### Table of density of states near the Fermi level and work function for films with (11-20) faces that contain carbon

This memo covers 9 films with (11-20) faces that contain carbon. For each one the table gives the density of states near the Fermi level and work function, calculated with LDA in SIESTA. All structures used here had already been relaxed with PBEsol.

```
crystal	crystal structure	film	DOS within 0.2 eV of the Fermi level (states/eV per atom)	work function (eV)
HfTiC(11-20)	R3m	4.8 Å	1.035	3.084
ZrTi2CN2(11-20)	P3m1	9.3 Å	0.447	3.168
Hf2Ti2C3N(11-20)	R-3m	6.3 Å	0.403	3.355
Zr3W2MoC6(11-20)	–	9 Å, Mo at the surface	0.589	3.583
ZrWC2(11-20)	–	9 Å, W at the surface	0.549	3.675
HfWCN(11-20)	P3m1	7.4 Å	0.541	4.002
Si2GeC(11-20)	R3m	10.0 Å	0.316	4.560
Ge3C(11-20)	P-6m2	5.4 Å	0.275	4.732
Si3Ge2C(11-20)	P3m1	7.3 Å	0.229	4.787
```

I see a tendency for the density of states near the Fermi level to run against the work function: where the work function is larger, the density of states near the Fermi level is mostly lower. Not every crystal fits. Compared with ZrTi2CN2(11-20), Zr3W2MoC6(11-20) has a larger work function (3.583 eV versus 3.168 eV) but a higher density of states near the Fermi level (0.589 states/eV per atom versus 0.447 states/eV per atom).

A further counterexample is ZrWC2(11-20) compared with Hf2Ti2C3N(11-20). The work function of ZrWC2(11-20) is larger (3.675 eV vs. 3.355 eV), while its density of states near the Fermi level of 0.549 states/eV per atom is higher than the 0.403 states/eV per atom I computed for Hf2Ti2C3N(11-20). I find the highest density of states near the Fermi level for HfTiC(11-20), 1.035 states/eV per atom, and the lowest density of states near the Fermi level for Si3Ge2C(11-20), 0.229 states/eV per atom. The 3 crystals that contain germanium have a mean density of states near the Fermi level of 0.273 states/eV per atom. For the others the mean is 0.594 states/eV per atom.